# Summary of band gap and volume per atom for crystals that contain scandium

The table below lists the band gap and volume per atom of 14 crystals that contain scandium, as calculated with PBEsol in Quantum ESPRESSO 7.5. The mean atomic mass listed in the table is obtained from the formula and not from the calculations.

| crystal | band gap (eV) | mean atomic mass (u) | volume per atom (Å³) |
|---|---|---|---|
| Sc5VN6 (P-3m1) | 0.0 | 30 | 10.6 |
| YSc4AlN6 (P4mm) | 0.0 | 32 | 11.4 |
| YScAlN3 (Cmmm) | 0.2 | 34 | 11.6 |
| Sc4Cu3AgO8 (R-3m) | 2.1 | 38 | 12.8 |
| LaYSc2O6 (P-3m1) | 3.3 | 41 | 14.0 |
| Sc3Al3Ga2Ni (P-62m) | 0.0 | 46 | 16.7 |
| YScIn2N4 (P4mm) | 0.5 | 52 | 12.7 |
| ScBiO3 (Pnma) | 2.8 | 60 | 12.9 |
| Ba2ScBiO6 (Fm-3m) | 1.8 | 62 | 14.6 |
| Sc6GaTe2 (P-62m) | 0.0 | 66 | 21.7 |
| ScPdAs (half-Heusler) | 0.5 | 75 | 18.5 |
| ScAg4 (I4/m) | 0.0 | 95 | 17.2 |
| Sc2Sn2Te4Se (Cm) | 0.4 | 102 | 29.5 |
| ScSnSbTe4 (F222) | 0.0 | 114 | 31.3 |

As a rule, though not without exceptions, the crystals with the higher mean atomic mass are also those with the larger volume per atom. One exception is YScIn2N4, compared with LaYSc2O6. Although the mean atomic mass of YScIn2N4 is higher (52 u against 41 u), its volume per atom (12.7 Å³) is smaller than that of LaYSc2O6 (14.0 Å³). Another case of this kind is found in ScBiO3 and Sc3Al3Ga2Ni. The mean atomic mass of ScBiO3, 60 u, is higher than that of Sc3Al3Ga2Ni, 46 u. Nevertheless, the volume per atom of ScBiO3 (12.9 Å³) is smaller than that of Sc3Al3Ga2Ni (16.7 Å³). Band gaps from PBEsol are, as a rule, smaller than those measured.